### A table of electron affinity and minimum direct gap for films that contain tellurium

For 7 films that contain tellurium the table gives electron affinity and minimum direct gap, each value calculated at the WC level with GPAW. The starting point is a set of structures relaxed with PBEsol, a different method from the one behind these results.

```
crystal            crystal structure                    film  electron affinity (eV)  minimum direct gap (eV)
Zn2TeS(11-20)                    R3m                   4.0 Å                     2.8                    2.895
Mg2ZnHg2Te5(010)                  Cm                   4.5 Å                     3.3                    2.087
TeO2(101)                   P4_12_12                   8.1 Å                     3.5                    2.165
SnPbTe2(11-20)                  R-3m                   4.5 Å                     3.5                    0.997
Sn2Pb3Te3Se2(010)               Imm2                  12.5 Å                     3.7                    0.537
Mg3Te2S(11-20)                 P-3m1                  10.0 Å                     4.3                    0.442
Hg2TeSe(110)                       –  9 Å, Te at the surface                     4.3                    0.479
```

- Looking across the table, a larger minimum direct gap tends to come with a smaller electron affinity.
- The tendency does not hold for every pair. TeO2(101) has the larger minimum direct gap (2.165 eV against 2.087 eV for Mg2ZnHg2Te5(010)), yet its electron affinity of 3.5 eV is larger than that of Mg2ZnHg2Te5(010), at 3.3 eV.
- Of all the crystals here, the minimum direct gap is largest for Zn2TeS(11-20) (2.895 eV) and smallest for Mg3Te2S(11-20) (0.442 eV).